## Crystals that contain sulfur and their mean nearest-neighbour distance, minimum optical phonon frequency and maximum zone-centre phonon frequency without LO shift

The table below lists the mean nearest-neighbour distance, minimum optical phonon frequency and maximum zone-centre phonon frequency without LO shift of 16 crystals that contain sulfur, as calculated with revPBE+D3(BJ) in CP2K.

| crystal | mean nearest-neighbour distance (Å) | min. optical phonon at Γ (cm⁻¹) | max. phonon at Γ, no LO shift (cm⁻¹) |
|---|---|---|---|
| As2Te2S (R3m) | 2.7187 | 16 | 238.10 |
| Ba2Ag2CS (P-6m2) | 2.7030 | 63 | 243.70 |
| Cd2HgSe2S (I-4m2) | 2.5957 | 17 | 258.10 |
| CdHgSeS (R3m) | 2.5658 | 19 | 262.74 |
| InS (C2/m) | 2.5517 | 50 | 298.17 |
| Cd3Hg2SeS4 (R3m) | 2.5492 | 15 | 296.09 |
| In2S3 (R-3c) | 2.5463 | 56 | 353.08 |
| AuSbS2 (P4mm) | 2.5188 | 62 | 329.51 |
| Zn2Cd3SeS4 (R3m) | 2.4410 | 23 | 331.67 |
| HgS (P3_221) | 2.4400 | 35 | 312.47 |
| Zn2Hg2SeS3 (P3m1) | 2.4055 | 17 | 334.29 |
| As2S3 (C2/m) | 2.3931 | 73 | 344.72 |
| Ag5PS4I2 (Amm2) | 2.3767 | -28 | 517.18 |
| Ga2S3 (R-3c) | 2.3710 | 101 | 388.17 |
| ZnS (wurtzite) | 2.3192 | 64 | 349.48 |
| SiS2 (rutile) | 2.2278 | -118 | 530.59 |

The maximum zone-centre phonon frequency without LO shift is highest for SiS2, at 530.59 cm⁻¹, and lowest for As2Te2S, at 238.10 cm⁻¹. A tendency can be seen in the table: a larger mean nearest-neighbour distance mostly comes with a lower maximum zone-centre phonon frequency without LO shift. In2S3 and HgS form an exception: with mean nearest-neighbour distance values of 2.5463 Å and 2.4400 Å, the maximum zone-centre phonon frequency without LO shift of In2S3 (353.08 cm⁻¹) is higher than that of HgS (312.47 cm⁻¹). Ag5PS4I2 and Ga2S3 have nearly the same mean nearest-neighbour distance (2.3767 Å and 2.3710 Å) but clearly different maximum zone-centre phonon frequencies without LO shift: 517.18 cm⁻¹ and 388.17 cm⁻¹. In the table of phonon frequencies, a negative value denotes an imaginary frequency. Its presence means that the structure is not stable in this form. Whether all of these crystals can actually be made is not shown by calculations of this kind, and some of them exist only on paper.